# Volume per atom, density, bulk modulus and longitudinal speed of sound of crystals that contain zirconium

Below are 17 crystals that contain zirconium with their volume per atom, density, bulk modulus and longitudinal speed of sound. The values come from PET-OMAD-S calculations run in UPET.

| crystal | volume per atom (Å³) | density (g/cm³) | bulk modulus (GPa) | longitudinal speed of sound (km/s) |
|---|---|---|---|---|
| ZrHfIn2 (P2_1/m) | 22.1 | 9.382 | 100.8 | 4.16 |
| ZrTi (P4/mmm) | 19.3 | 5.979 | 88.8 | 4.36 |
| ZrTi3Ni4Sn4 (P-43m) | 17.3 | 7.542 | 127.9 | 5.40 |
| ZrTaSi (Fmmm) | 17.1 | 9.701 | 152.8 | 5.32 |
| ZrHfSi2SeS (Imm2) | 17.1 | 7.074 | 122.8 | 5.66 |
| ZrSnN2 (Ima2) | 17.0 | 5.825 | 75.7 | 4.34 |
| ZrHf3Si8 (Cm) | 16.0 | 7.361 | 130.9 | 5.86 |
| ZrHfV4 (Cm) | 15.8 | 8.298 | 132.0 | 4.11 |
| ZrNb3Al2C2 (P3m1) | 14.9 | 6.236 | 148.6 | 6.74 |
| SrZrO3 (cubic perovskite) | 14.1 | 5.355 | 157.1 | 7.18 |
| Zr3Si2GeN8 (Pm) | 13.5 | 4.522 | 103.9 | 5.77 |
| Zr3Hf3SiC2N3 (Cm) | 13.1 | 9.536 | 202.4 | 6.15 |
| ZrTi3O8 (C222) | 12.0 | 4.178 | 183.8 | 7.66 |
| Zr2Hf3N5 (C2/m) | 11.5 | 11.343 | 255.7 | 6.30 |
| ZrMoN2 (R-3m) | 10.7 | 8.340 | 281.9 | 6.86 |
| Zr2Ti4NbN7 (R-3m) | 10.2 | 6.593 | 257.7 | 8.26 |
| ZrTi6N7 (C2/m) | 9.7 | 5.849 | 259.2 | 8.88 |

At one end of the longitudinal speed of sound column stands ZrTi6N7 with 8.88 km/s. At the other end stands ZrHfV4 with 4.11 km/s. There is a broad trend in the table. A larger volume per atom tends to go with a lower longitudinal speed of sound, though not in every case. ZrTi3Ni4Sn4 and ZrHfV4 go against this. Although ZrTi3Ni4Sn4 has the larger volume per atom of the two (17.3 Å³ and 15.8 Å³), its longitudinal speed of sound of 5.40 km/s is higher than the 4.11 km/s of ZrHfV4.